**Maximum atomic spin moment and maximum gap near the Fermi level of point defects in crystals that contain lithium**

This table holds calculated maximum atomic spin moment and maximum gap near the Fermi level for 10 point defects in crystals that contain lithium. The method was HSE06, run in VASP 6.6.1. The calculations used structures already relaxed with a different method, r2SCAN.

| crystal | crystal structure | defect | max. spin moment of an atom (μB) | max. gap near the Fermi level (eV) |
|---|---|---|---|---|
| LiNbO3 | R3c | Re-doped, cell of 40 atoms | 1.6 | 2.0 |
| Li3BiO4 | P2/c | 6.25% F | 0.3 | 1.7 |
| LiZnPS4 | I-4 | Ge-doped, cell of 35 atoms | 0.1 | 3.7 |
| Li2MnN2 | P-3m1 | 4.17% C | 3.2 | 1.3 |
| LiRuBi2O6 | P2_1/c | Li vacancy, cell of 39 atoms | 2.0 | 0.6 |
| LiLa2FeO6 | R-3 | Fe vacancy, cell of 39 atoms | 2.8 | 1.9 |
| Li3AlGa2O6 | C2/m | Li vacancy (site 2 of 2), cell of 35 atoms | 0.2 | 5.7 |
| Li6PBrO5 | F-43m | P vacancy, cell of 51 atoms | 1.1 | 3.5 |
| LiTaO3 | R3c | Nb-doped, cell of 40 atoms | 1.2 | 3.2 |
| LiHF2 | R-3m | S-doped, cell of 32 atoms | 0.6 | 5.5 |

The largest maximum gap near the Fermi level belongs to the Li vacancy in Li3AlGa2O6, with 5.7 eV. The smallest maximum gap near the Fermi level belongs to the Li vacancy in LiRuBi2O6, with 0.6 eV. Compare the maximum atomic spin moment with the maximum gap near the Fermi level. In most cases the crystal whose maximum atomic spin moment is larger has the smaller maximum gap near the Fermi level. Compare Nb-doped LiTaO3 and Li3BiO4 with 6.25% F. Nb-doped LiTaO3 has the larger maximum atomic spin moment, 1.2 μB against 0.3 μB. But its maximum gap near the Fermi level, 3.2 eV, is larger than the 1.7 eV of Li3BiO4 with 6.25% F.